**Volume per atom, formation energy and density: results for crystals of space group P-3m1**

For 14 crystals of space group P-3m1, we calculated volume per atom, formation energy and density with PBE+D3(BJ) in CP2K. The results are in the table.

| crystal | volume per atom (Å³) | formation energy (eV/atom) | density (g/cm³) |
|---|---|---|---|
| Ag2Pb3 | 26.51 | 0.1502 | 10.490 |
| CdAu2GeO4 | 13.51 | -0.4051 | 9.876 |
| Bi3Te2O | 28.15 | -0.3204 | 8.829 |
| Bi3Te2Se | 32.50 | -0.2359 | 8.184 |
| In3Ag2 | 22.96 | 0.0447 | 8.104 |
| Bi3Te2S | 31.55 | -0.2413 | 8.020 |
| Ag2Sn3 | 24.61 | 0.0989 | 7.716 |
| LaAl2Pb2 | 27.83 | -0.0843 | 7.247 |
| AlGaIn2O4 | 12.48 | -1.8317 | 6.493 |
| SrCd2Sb2 | 30.12 | -0.4846 | 6.130 |
| LaAl2Ge2 | 22.20 | -0.4608 | 5.058 |
| BaMg2Sb2 | 32.17 | -0.7394 | 4.434 |
| Cs5RbBr6 | 47.32 | -2.0831 | 3.595 |
| BaMg2P2 | 24.78 | -0.9417 | 3.322 |

A higher density tends to go with a higher formation energy. CdAu2GeO4 and Ag2Sn3 break the trend. With 9.876 g/cm³, the density of CdAu2GeO4 is higher than the 7.716 g/cm³ of Ag2Sn3. The formation energy of CdAu2GeO4 is lower, though: -0.4051 eV/atom against 0.0989 eV/atom. Down the group, the formation energy rises at each step: Bi3Te2O -0.3204 eV/atom, Bi3Te2S -0.2413 eV/atom, Bi3Te2Se -0.2359 eV/atom. The mean formation energy is 0.0979 eV/atom for the 3 crystals that contain silver and -0.7117 eV/atom for the rest. The highest formation energy is found for Ag2Pb3 (0.1502 eV/atom), the lowest formation energy for Cs5RbBr6 (-2.0831 eV/atom).